**Results for crystals that contain iron: formation energy, net spin moment per atom outside the frozen 4f shells and volume per atom**

The table lists the formation energy, net spin moment per atom outside the frozen 4f shells and volume per atom of 14 crystals that contain iron, which we calculate with PBE in VASP.

```
crystal       structure  formation energy (eV/atom)  net moment per atom, without frozen 4f (μB)  volume per atom (Å³)
PrFe4Bi12          Immm                       0.074                                         0.00                  26.6
Tb2Ga8Fe         P4/mmm                      -0.446                                         0.00                  18.4
PrFe2Se4           Cccm                      -1.034                                         0.00                  23.9
PrErFeSi2          C2/m                      -0.612                                         0.00                  20.0
DyHoFeSn2          C2/m                      -0.478                                         0.00                  23.8
TmFeGe3           Pm-3m                      -0.276                                         0.01                  16.7
Dy2Ga2Fe3Ge3       Ibam                      -0.436                                         0.10                  16.4
Nd12InCd2Fe2     I4/mmm                      -0.098                                         0.11                  30.0
Tm2FeB4            Ibam                       0.005                                         0.25                  14.4
DyAlFe             Amm2                      -0.296                                         0.53                  18.0
Dy3Fe4Ni9B2      P6/mmm                      -0.335                                         0.68                  13.1
Sm2Cr2Fe15         R-3m                       0.042                                         1.37                  13.2
SmFe10Mo2          Immm                       0.011                                         1.41                  13.4
Tb2Fe17C2          C2/m                      -0.060                                         1.69                  12.6
```

The volume per atom and the net spin moment per atom outside the frozen 4f shells tend to run in opposite directions: where the volume per atom is larger, the net spin moment per atom outside the frozen 4f shells is usually smaller. Nd12InCd2Fe2 departs from this tendency. Its volume per atom is larger than that of Tb2Ga8Fe (30.0 Å³ against 18.4 Å³), but its net spin moment per atom outside the frozen 4f shells is larger (0.11 μB against 0.00 μB). Dy3Fe4Ni9B2 and Sm2Cr2Fe15 have nearly the same volume per atom (13.1 Å³ and 13.2 Å³), but clearly different values of the net spin moment per atom outside the frozen 4f shells (0.68 μB and 1.37 μB). Averaging over the 3 crystals that contain praseodymium, we obtain a net spin moment per atom outside the frozen 4f shells of 0.00 μB. The remaining crystals average 0.56 μB.